# Calculated electron affinity and minimum direct gap of films that contain nitrogen

I run PBE0@PBE calculations in GPAW for 9 films that contain nitrogen, and the table shows the resulting electron affinity and minimum direct gap. Before these calculations, r2SCAN serves to relax the crystal structures.

```json
[
  {"crystal": "AlN(110)", "crystal structure": "zinc blende", "film": "9.3 Å", "electron affinity (eV)": 2.33, "minimum direct gap (eV)": 4.92},
  {"crystal": "H4BrN(110)", "crystal structure": "P-43m", "film": "8.4 Å", "electron affinity (eV)": 1.18, "minimum direct gap (eV)": 5.60},
  {"crystal": "HfNbNO3(100)", "crystal structure": "P2_1", "film": "14.9 Å", "electron affinity (eV)": 3.43, "minimum direct gap (eV)": 4.80},
  {"crystal": "Hf2N2O(001)", "crystal structure": "C2/c", "film": "7.2 Å", "electron affinity (eV)": 3.15, "minimum direct gap (eV)": 5.00},
  {"crystal": "BN(110)", "crystal structure": "zinc blende", "film": "6.4 Å", "electron affinity (eV)": 3.45, "minimum direct gap (eV)": 4.79},
  {"crystal": "AlGa4InN6(010)", "crystal structure": "Cm", "film": "4.9 Å", "electron affinity (eV)": 3.78, "minimum direct gap (eV)": 3.13},
  {"crystal": "TaNO(001)", "crystal structure": "C2/m", "film": "6.4 Å", "electron affinity (eV)": 3.19, "minimum direct gap (eV)": 4.01},
  {"crystal": "Ge2N2O(110)", "crystal structure": "Cmc2_1", "film": "14.8 Å", "electron affinity (eV)": 3.56, "minimum direct gap (eV)": 4.47},
  {"crystal": "Al2InN3(110)", "crystal structure": "Cmc2_1", "film": "4.9 Å", "electron affinity (eV)": 3.38, "minimum direct gap (eV)": 2.80}
]
```

Crystals with a larger electron affinity mostly have a smaller minimum direct gap, though not without exception. Ge2N2O(110) and Al2InN3(110) go against this: Ge2N2O(110) has the larger electron affinity (3.56 eV against 3.38 eV), yet its minimum direct gap is larger, 4.47 eV against 2.80 eV. Compare HfNbNO3(100) and Al2InN3(110). Their electron affinity is nearly equal, 3.43 eV against 3.38 eV, yet the minimum direct gap is 4.80 eV for the one and 2.80 eV for the other.